**The density, mean nearest-neighbour distance and formation energy of crystals that contain zirconium**

The table covers 10 crystals that contain zirconium. Its columns give the density, mean nearest-neighbour distance and formation energy, as calculated with PBEsol in VASP 6.6.1. The column for mean atomic mass is taken from the formula of each crystal. It is not a calculated result.

```
crystal,structure,mean atomic mass (u),density (g/cm³),mean nearest-neighbour distance (Å),formation energy (eV/atom)
ZrSi4C5,I-4,26.4,3.9,1.917,-0.113
ZrTaZnPd,P4mm,111.0,10.9,2.785,-0.171
Zr2Hf2C3N,I4/mmm,73.7,10.0,2.304,-1.272
ZrHfCo4Si2Ge2,Amm2,70.7,8.7,2.354,-0.697
ZrTiMoSi6,P2,44.8,5.2,2.550,-0.616
Zr2GeO6,Immm,39.0,6.3,2.115,-2.667
ZrHf3SiCN2,P1,86.9,10.4,2.180,-1.235
Ba2Sc4ZrHfO12,Pm,45.8,6.1,2.127,-3.395
ZrTe,rock salt,109.4,7.5,2.899,-0.563
BaZrPb2S7,Imma,78.9,5.2,2.661,-0.693
```

The mean atomic mass and the mean nearest-neighbour distance tend to rise together. A higher mean atomic mass usually goes with a larger mean nearest-neighbour distance. ZrHf3SiCN2 and ZrTiMoSi6 are an exception. ZrHf3SiCN2 has the higher mean atomic mass (86.9 u against 44.8 u). Yet its mean nearest-neighbour distance is smaller, at 2.180 Å against 2.550 Å. The smallest mean nearest-neighbour distance is found for ZrSi4C5, with 1.917 Å. The largest is found for ZrTe, with 2.899 Å.